### Crystals of space group P6/mmm: calculated Fermi velocity and density of states near the Fermi level

Listed below are 11 crystals of space group P6/mmm together with their Fermi velocity and density of states near the Fermi level. These values were obtained from calculations with LDA performed in FLEUR. Before these calculations, the structures were relaxed with r2SCAN. The mean atomic mass given in the table was not a result of the calculations but followed directly from the chemical formula.

```json
[
  {"crystal": "BaGa2", "mean Fermi velocity (×10⁵ m/s)": 3.1, "DOS within 0.2 eV of the Fermi level (states/eV per atom)": 0.66, "mean atomic mass (u)": 92.3},
  {"crystal": "LaAu2", "mean Fermi velocity (×10⁵ m/s)": 4.5, "DOS within 0.2 eV of the Fermi level (states/eV per atom)": 0.79, "mean atomic mass (u)": 177.6},
  {"crystal": "LaCu2", "mean Fermi velocity (×10⁵ m/s)": 5.3, "DOS within 0.2 eV of the Fermi level (states/eV per atom)": 0.63, "mean atomic mass (u)": 88.7},
  {"crystal": "Ti", "mean Fermi velocity (×10⁵ m/s)": 2.2, "DOS within 0.2 eV of the Fermi level (states/eV per atom)": 1.04, "mean atomic mass (u)": 47.9},
  {"crystal": "YHg2", "mean Fermi velocity (×10⁵ m/s)": 5.8, "DOS within 0.2 eV of the Fermi level (states/eV per atom)": 0.64, "mean atomic mass (u)": 163.4},
  {"crystal": "YSi2", "mean Fermi velocity (×10⁵ m/s)": 6.7, "DOS within 0.2 eV of the Fermi level (states/eV per atom)": 0.61, "mean atomic mass (u)": 48.4},
  {"crystal": "YGa2", "mean Fermi velocity (×10⁵ m/s)": 6.5, "DOS within 0.2 eV of the Fermi level (states/eV per atom)": 0.40, "mean atomic mass (u)": 76.1},
  {"crystal": "YB2", "mean Fermi velocity (×10⁵ m/s)": 5.9, "DOS within 0.2 eV of the Fermi level (states/eV per atom)": 0.34, "mean atomic mass (u)": 36.8},
  {"crystal": "TaB2", "mean Fermi velocity (×10⁵ m/s)": 8.8, "DOS within 0.2 eV of the Fermi level (states/eV per atom)": 0.33, "mean atomic mass (u)": 67.5},
  {"crystal": "LaAg2", "mean Fermi velocity (×10⁵ m/s)": 4.3, "DOS within 0.2 eV of the Fermi level (states/eV per atom)": 0.83, "mean atomic mass (u)": 118.2},
  {"crystal": "CaSi2", "mean Fermi velocity (×10⁵ m/s)": 6.8, "DOS within 0.2 eV of the Fermi level (states/eV per atom)": 0.51, "mean atomic mass (u)": 32.1}
]
```

The Fermi velocity was highest for TaB2, at 8.8 ×10⁵ m/s, and lowest for Ti, at 2.2 ×10⁵ m/s. In most cases, a higher Fermi velocity was accompanied by a lower density of states near the Fermi level. This did not hold for YSi2 and YB2. The Fermi velocity of YSi2, 6.7 ×10⁵ m/s, exceeded that of YB2, 5.9 ×10⁵ m/s, but the density of states near the Fermi level of YSi2 was higher, at 0.61 states/eV per atom against 0.34 states/eV per atom. A similar Fermi velocity did not imply a similar density of states near the Fermi level: YHg2 and YB2, with 5.8 ×10⁵ m/s and 5.9 ×10⁵ m/s, had a density of states near the Fermi level of 0.64 states/eV per atom and 0.34 states/eV per atom respectively.